## Results for sheets that contain selenium: minimum direct gap, ionisation energy and electron affinity

The calculations used RPBE as implemented in GPAW. They were carried out for 6 sheets that contain selenium. The table gives the resulting minimum direct gap, ionisation energy and electron affinity. The geometries come from a prior relaxation with PBE+D3(BJ).

| crystal | form | minimum direct gap (eV) | ionisation energy (eV) | electron affinity (eV) |
|---|---|---|---|---|
| HfSeS | single layer | 1.7 | 5.661 | 4.871 |
| MoTeSe | 4 layers | 1.3 | 4.750 | 4.333 |
| WSeS | 4 layers | 1.7 | 5.096 | 4.230 |
| Bi2Se3 | 2 layers | 0.6 | 5.471 | 4.929 |
| WSe2 | 4 layers | 1.6 | 4.720 | 3.675 |
| SnSe2 | single layer | 1.2 | 5.891 | 5.047 |

No crystal in the table exceeds the ionisation energy of SnSe2, which is 5.891 eV. None falls below that of WSe2, which is 4.720 eV. The table shows a tendency. A higher ionisation energy usually comes with a larger electron affinity. Compare HfSeS with Bi2Se3. HfSeS has the higher ionisation energy of the two, 5.661 eV against 5.471 eV. Its electron affinity is still smaller, 4.871 eV against 4.929 eV. This pair is an exception.